The table gives surface energy and mean nearest-neighbour distance for 14 films that contain niobium, calculated with MACE-MPA-0 in MACE.

<table>
<tr><th>crystal</th><th>crystal structure</th><th>film</th><th>surface energy (J/m²)</th><th>mean nearest-neighbour distance (Å)</th></tr>
<tr><td>Li2TaNbO6(010)</td><td>Amm2</td><td>6.6 Å</td><td>0.246</td><td>1.9030</td></tr>
<tr><td>Nb2Cu3O8(001)</td><td>P-1</td><td>5.8 Å</td><td>0.410</td><td>1.8504</td></tr>
<tr><td>LaNbO4(001)</td><td>I4_1/a</td><td>8.6 Å</td><td>0.691</td><td>1.9803</td></tr>
<tr><td>Li2NbSbO6(11-20)</td><td>R-3</td><td>5.2 Å</td><td>0.776</td><td>1.9294</td></tr>
<tr><td>NbMnC2(10-10)</td><td>P6_3/mmc</td><td>9.8 Å</td><td>1.071</td><td>1.9650</td></tr>
<tr><td>NbInO4(001)</td><td>P2/c</td><td>7.8 Å</td><td>1.107</td><td>1.9635</td></tr>
<tr><td>NbAs(110)</td><td>I4_1md</td><td>4.8 Å</td><td>1.423</td><td>2.5812</td></tr>
<tr><td>NbAl2Ni(100)</td><td>I-4m2</td><td>7.5 Å</td><td>1.673</td><td>2.4869</td></tr>
<tr><td>NbSiAs(100)</td><td>P4/nmm</td><td>10.4 Å</td><td>1.867</td><td>2.5917</td></tr>
<tr><td>Nb3WSi8(010)</td><td>Immm</td><td>12.2 Å</td><td>2.010</td><td>2.6111</td></tr>
<tr><td>NbN(11-20)</td><td>WC type</td><td>14.6 Å</td><td>2.398</td><td>2.1857</td></tr>
<tr><td>NbPt2(010)</td><td>Immm</td><td>6.0 Å</td><td>2.583</td><td>2.7610</td></tr>
<tr><td>NbW2Mo2(010)</td><td>Fmmm</td><td>4.5 Å</td><td>2.666</td><td>2.6222</td></tr>
<tr><td>NbW(110)</td><td>Cmme</td><td>9.2 Å</td><td>2.923</td><td>2.6798</td></tr>
</table>

As a rule, though not in every case, the crystals with a higher surface energy also have a larger mean nearest-neighbour distance. The tendency fails for NbInO4(001) and LaNbO4(001): surface energy 1.107 J/m² against 0.691 J/m², mean nearest-neighbour distance 1.9635 Å against 1.9803 Å. The crystal with the higher surface energy, NbInO4(001), has the smaller mean nearest-neighbour distance. Mean nearest-neighbour distance ranges from 1.8504 Å for Nb2Cu3O8(001) to 2.7610 Å for NbPt2(010).